# Table of minimum direct gap, elastic constant C13, longitudinal speed of sound and elastic constant C44 for crystals of space group R3m

This table covers 13 crystals of space group R3m. For each it gives minimum direct gap, elastic constant C13, longitudinal speed of sound and elastic constant C44, as calculated with PBEsol using VASP.

```json
[
  {"crystal": "ScAlO3", "minimum direct gap (eV)": 4.4, "C13 (GPa)": 149, "longitudinal speed of sound (km/s)": 9.34, "C44 (GPa)": 125},
  {"crystal": "Y2ScAlN4", "minimum direct gap (eV)": 1.1, "C13 (GPa)": 97, "longitudinal speed of sound (km/s)": 8.06, "C44 (GPa)": 122},
  {"crystal": "ScAlIn2N4", "minimum direct gap (eV)": 1.6, "C13 (GPa)": 100, "longitudinal speed of sound (km/s)": 7.37, "C44 (GPa)": 109},
  {"crystal": "VGa3O7", "minimum direct gap (eV)": 3.3, "C13 (GPa)": 117, "longitudinal speed of sound (km/s)": 6.69, "C44 (GPa)": 57},
  {"crystal": "ZnBe3Se2S2", "minimum direct gap (eV)": 2.6, "C13 (GPa)": 42, "longitudinal speed of sound (km/s)": 6.13, "C44 (GPa)": 42},
  {"crystal": "InBSbP", "minimum direct gap (eV)": 0.6, "C13 (GPa)": 36, "longitudinal speed of sound (km/s)": 5.08, "C44 (GPa)": 37},
  {"crystal": "SrAsH", "minimum direct gap (eV)": 1.5, "C13 (GPa)": 23, "longitudinal speed of sound (km/s)": 3.97, "C44 (GPa)": 30},
  {"crystal": "Zn4HgS5", "minimum direct gap (eV)": 0.9, "C13 (GPa)": 48, "longitudinal speed of sound (km/s)": 4.70, "C44 (GPa)": 26},
  {"crystal": "NaPTeSe", "minimum direct gap (eV)": 1.0, "C13 (GPa)": 23, "longitudinal speed of sound (km/s)": 4.04, "C44 (GPa)": 20},
  {"crystal": "NaAsSe2", "minimum direct gap (eV)": 1.2, "C13 (GPa)": 24, "longitudinal speed of sound (km/s)": 4.04, "C44 (GPa)": 16},
  {"crystal": "Cd5Se4S", "minimum direct gap (eV)": 0.5, "C13 (GPa)": 39, "longitudinal speed of sound (km/s)": 3.70, "C44 (GPa)": 14},
  {"crystal": "Cd2TeSe", "minimum direct gap (eV)": 0.1, "C13 (GPa)": 32, "longitudinal speed of sound (km/s)": 3.37, "C44 (GPa)": 12},
  {"crystal": "MgZnCd3Te5", "minimum direct gap (eV)": 0.8, "C13 (GPa)": 28, "longitudinal speed of sound (km/s)": 3.36, "C44 (GPa)": 12}
]
```

Where the elastic constant C44 is higher, the longitudinal speed of sound is mostly higher as well. This does not hold for SrAsH and NaPTeSe. SrAsH has the higher elastic constant C44 of the two, 30 GPa against 20 GPa. Its longitudinal speed of sound of 3.97 km/s is lower than the 4.04 km/s of NaPTeSe. The longitudinal speed of sound is highest for ScAlO3 (9.34 km/s) and lowest for MgZnCd3Te5 (3.36 km/s). Crystals that contain aluminium, 3 of them, have a mean longitudinal speed of sound of 8.26 km/s. The remaining ones have a mean of 4.51 km/s.